# Calculated longitudinal speed of sound and elastic constant C44 of crystals of three elements

For 9 crystals of three elements, the table gives the longitudinal speed of sound and elastic constant C44 as calculated with r2SCAN in the unnamed plane-wave code.

| crystal | structure | longitudinal speed of sound (km/s) | C44 (GPa) |
|---|---|---|---|
| Sc3AlN4 | P4/mmm | 10.287 | 192 |
| Li8SnO6 | P6_3cm | 6.729 | 57 |
| ThAl8Ni4 | I4/mmm | 6.576 | 78 |
| Ti6AlNi | Pm-3 | 5.893 | 23 |
| LaCd2Ge2 | P-3m1 | 3.771 | 18 |
| MgSn2Sb2 | R-3m | 3.637 | 24 |
| CuAgSn | I4/mmm | 3.390 | 9 |
| HgCdTe2 | R3m | 2.966 | 12 |
| K4I3Cl | Im-3m | 2.845 | 4 |

Crystals with a higher elastic constant C44 tend to have a higher longitudinal speed of sound as well, though not without exception. Compare ThAl8Ni4 and Li8SnO6: the first has the higher elastic constant C44, 78 GPa against 57 GPa, but its longitudinal speed of sound is lower, 6.576 km/s against 6.729 km/s.